### Films that contain gallium compared by surface energy and mean nearest-neighbour distance

These 11 films that contain gallium are listed with their surface energy and mean nearest-neighbour distance, which we calculated with PET-OMAD-S in UPET.

```
crystal            crystal structure    film  surface energy (J/m²)  mean nearest-neighbour distance (Å)
Ga2In3AsP4(11-20)                R3m   4.1 Å                    0.6                               2.3929
NaGa4(100)                    I4/mmm   8.4 Å                    0.6                               2.6751
Al2Ga2InP5(100)                 Imm2   3.9 Å                    0.7                               2.3140
Al2Ga(001)                      C2/m  14.1 Å                    0.8                               2.8293
GaP(11-20)                      R-3m   3.9 Å                    0.8                               2.2430
YTi2Ga4(101)                  I4/mmm   8.3 Å                    1.4                               2.6316
GaIn5N6(10-10)                  P31m   5.2 Å                    1.5                               2.0312
ScGaInN3(100)                 P2_1/m  11.1 Å                    2.6                               2.0910
GaAlN2(11-20)                   R-3m   4.4 Å                    2.7                               2.0004
Sc2GaN3(10-10)                 P-3m1  10.8 Å                    2.8                               2.0481
MgGa2SiN4(100)                 I-42m   4.5 Å                    3.1                               1.8090
```

Surface energy and mean nearest-neighbour distance roughly move against each other: where the surface energy is higher, the mean nearest-neighbour distance is mostly smaller. Compare Al2Ga(001) and Ga2In3AsP4(11-20). The surface energy of Al2Ga(001) is higher (0.8 J/m² against 0.6 J/m²), but its mean nearest-neighbour distance is larger (2.8293 Å against 2.3929 Å).